Point defects in crystals that contain arsenic: calculated change in volume per atom, distance to the site's neighbours and maximum gap near the Fermi level

Calculations with LDA, carried out in CP2K, provide the change in volume per atom, distance to the site's neighbours and maximum gap near the Fermi level of the 15 point defects in crystals that contain arsenic listed below.

```
crystal      crystal structure                                                               defect  change in volume (%)  mean distance to neighbours (Å)  max. gap near the Fermi level (eV)
GaAs               zinc blende                                           In-doped, cell of 54 atoms                   0.9                             2.56                               0.362
AlIn3As2P2                Pmm2                                                             8.33% Hg                  -0.2                             2.55                               0.417
Ga3AlAs4                 P-42m  Ge-doped, −1.2% biaxial strain in the (001) plane, cell of 32 atoms                   0.7                             2.48                               0.552
Al2SbAs                   C222                                           Sn-doped, cell of 24 atoms                   1.8                             2.73                               0.638
Al2InAsP2                   Cm                                                               25% Se                   2.7                             2.60                               0.682
Ga7As2P5                   R3m                                           Ge-doped, cell of 42 atoms                   0.5                             2.38                               0.811
Al2AsP                     R3m                                           Ge-doped, cell of 28 atoms                   0.2                             2.41                               1.013
MgSnAsP             I2_12_12_1                                           Ga-doped, cell of 32 atoms                  -1.2                             2.40                               1.047
ZnSiAsP                     Cc                                           Ge-doped, cell of 32 atoms                   0.6                             2.35                               1.066
Zn2Si2As3P                  C2                                           Sn-doped, cell of 48 atoms                   1.3                             2.53                               1.079
BAs                zinc blende                                                             6.25% Te                   2.0                             2.21                               1.151
Al3Ga2As3P2                 Cm                                                                25% S                   0.1                             2.42                               1.180
Al2GaAs2P                I-4m2                                                               25% Se                   0.8                             2.52                               1.323
Al4AsP3                     Pm                                                               25% Zn                  -1.1                             2.36                               1.379
As2PN5                      Cm                                                               25% Ge                   0.8                             1.79                               1.452
```

The largest maximum gap near the Fermi level in the table belongs to As2PN5 with 25% Ge (1.452 eV). The smallest belongs to In-doped GaAs (0.362 eV). In general, crystals with a larger distance to the site's neighbours have a smaller maximum gap near the Fermi level, although the relation is not strict. The tendency is not followed by Al2GaAs2P with 25% Se and Ge-doped Ga7As2P5. Here Al2GaAs2P with 25% Se has the larger distance to the site's neighbours, 2.52 Å compared with 2.38 Å, while its maximum gap near the Fermi level of 1.323 eV is larger than the value of 0.811 eV for Ge-doped Ga7As2P5. For AlIn3As2P2 with 8.33% Hg and Al2GaAs2P with 25% Se, the distance to the site's neighbours differs only slightly (2.55 Å against 2.52 Å), whereas the maximum gap near the Fermi level differs markedly (0.417 eV against 1.323 eV).